Listed below are 16 crystals of space group R3m that contain carbon together with their elastic constant C13, elastic constant C12 and density, as calculated in UPET at the PET-MAD-S 1.6 level.

| crystal | C13 (GPa) | C12 (GPa) | density (g/cm³) |
|---|---|---|---|
| TaWCN | 217 | 226.31 | 15.08 |
| ZrNb3WC5 | 190 | 176.17 | 8.94 |
| TiWMoC2 | 189 | 128.31 | 10.04 |
| HfTa2WC4 | 188 | 146.44 | 14.33 |
| Hf2Mo2C3N | 185 | 180.06 | 11.14 |
| TiMoSiC | 132 | 99.82 | 5.94 |
| ZrMoSiC | 131 | 124.19 | 6.53 |
| NbAlC | 130 | 100.12 | 5.76 |
| Zr2Hf2C3N | 123 | 109.87 | 9.71 |
| HfTi3As3C | 112 | 84.00 | 7.34 |
| Ti2MoSi2C5 | 111 | 107.99 | 4.28 |
| TiSiC2 | 90 | 94.43 | 3.56 |
| Si4GeSn3C8 | 63 | 94.97 | 5.22 |
| Si8GeSnC10 | 58 | 102.03 | 4.02 |
| Ge4Sn7C3 | 41 | 36.36 | 6.00 |
| SiPb2C | 36 | 35.36 | 7.71 |

Of the crystals listed, TaWCN has the highest elastic constant C13 (217 GPa) and SiPb2C the lowest (36 GPa). There is a tendency, rather than a strict rule, for a higher elastic constant C13 to accompany a higher elastic constant C12. The trend does not hold for HfTi3As3C and Si8GeSnC10. Although the elastic constant C13 of HfTi3As3C is higher (112 GPa against 58 GPa), its elastic constant C12 of 84.00 GPa is lower than the 102.03 GPa of Si8GeSnC10. Of the crystals in the table, 4 contain tungsten. Their elastic constant C13 averages 196 GPa, against 101 GPa for the others.